### Table of minimum direct gap and effective electron mass for crystals that contain sulfur

Using the unnamed code with r2SCAN+D3(BJ)-ATM, we computed the minimum direct gap and effective electron mass of 6 crystals that contain sulfur. The results are listed in the table. For the geometry, structures that had previously been relaxed with r2SCAN were used. The mean atomic mass followed from the formula and was therefore not one of the calculated results.

| crystal | structure | minimum direct gap (eV) | mean atomic mass (u) | electron mass (mₑ) |
|---|---|---|---|---|
| Zn4Cd2Te3S3 | Cm | 1.007 | 80.44 | 0.142 |
| BaCdSO | Cmcm | 2.207 | 74.45 | 0.260 |
| Zn5Cd2S7 | R3m | 1.964 | 55.44 | 0.194 |
| BeAg2GeS4 | I-4 | 1.963 | 53.20 | 0.239 |
| Mg4Se3S5 | P1 | 0.763 | 41.20 | 0.265 |
| Be4Se3S5 | P1 | 1.107 | 36.11 | 0.407 |

The effective electron mass ranged from 0.142 mₑ for Zn4Cd2Te3S3 to 0.407 mₑ for Be4Se3S5. Crystals with a larger effective electron mass tended to have a lower mean atomic mass. An exception to this was BaCdSO: its effective electron mass (0.260 mₑ) was larger than that of Zn5Cd2S7 (0.194 mₑ), but its mean atomic mass (74.45 u) was higher than that of Zn5Cd2S7 (55.44 u). For the 3 crystals that contain cadmium, the mean effective electron mass came to 0.199 mₑ, compared with 0.304 mₑ for all the others.